## Calculated mean nearest-neighbour distance and surface energy for films with (11-20) faces

Each row is one of 18 films with (11-20) faces. The columns give the mean nearest-neighbour distance and surface energy. These are calculated values (PET-MAD-S 1.6, UPET 0.3.1).

| crystal | crystal structure | film | mean nearest-neighbour distance (Å) | surface energy (J/m²) |
|---|---|---|---|---|
| BaAlSi(11-20) | P-6m2 | 4.3 Å | 2.754 | 0.83 |
| InBAs2(11-20) | R3m | 5.7 Å | 2.140 | 0.29 |
| Bi(11-20) | R-3m | 4.6 Å | 3.037 | 0.23 |
| BiSb(11-20) | R3m | 4.5 Å | 2.971 | 0.27 |
| SnPb4Te5(11-20) | R-3m | 9.1 Å | 3.033 | 0.26 |
| AlSb(11-20) | wurtzite | 13.1 Å | 2.652 | 0.60 |
| TaN(11-20) | WC type | 8.8 Å | 2.144 | 3.33 |
| TiCu(11-20) | WC type | 5.4 Å | 2.518 | 1.73 |
| AlAg(11-20) | R-3m | 5.9 Å | 2.680 | 1.03 |
| AlGaB2N4(11-20) | P3m1 | 4.3 Å | 1.578 | 1.30 |
| AlIn2SbP2(11-20) | P-3m1 | 3.8 Å | 2.481 | 0.41 |
| NbW2CN2(11-20) | P-6m2 | 4.3 Å | 2.088 | 3.16 |
| Si2GeC(11-20) | R3m | 7.0 Å | 1.987 | 1.25 |
| Si9C(11-20) | R3m | 7.4 Å | 2.175 | 1.27 |
| MgZn4S5(11-20) | R3m | 7.6 Å | 2.286 | 0.55 |
| TiNb2MoN4(11-20) | P-6m2 | 7.3 Å | 2.086 | 2.75 |
| In4AsP3(11-20) | P3m1 | 8.4 Å | 2.531 | 0.59 |
| AlAs(11-20) | wurtzite | 8.1 Å | 2.419 | 0.76 |

The surface energy spans from 0.23 J/m² for Bi(11-20) to 3.33 J/m² for TaN(11-20). Compare the surface energy and mean nearest-neighbour distance columns. Mostly, where the surface energy is higher, the mean nearest-neighbour distance is smaller. The trend is not strict. For AlAg(11-20) the surface energy is 1.03 J/m², for InBAs2(11-20) it is 0.29 J/m². So AlAg(11-20) has the higher surface energy. But the mean nearest-neighbour distance of AlAg(11-20) (2.680 Å) is larger than that of InBAs2(11-20) (2.140 Å). Split the table into two groups. The 4 crystals that contain nitrogen have a mean surface energy of 2.64 J/m². The rest have a mean of 0.72 J/m².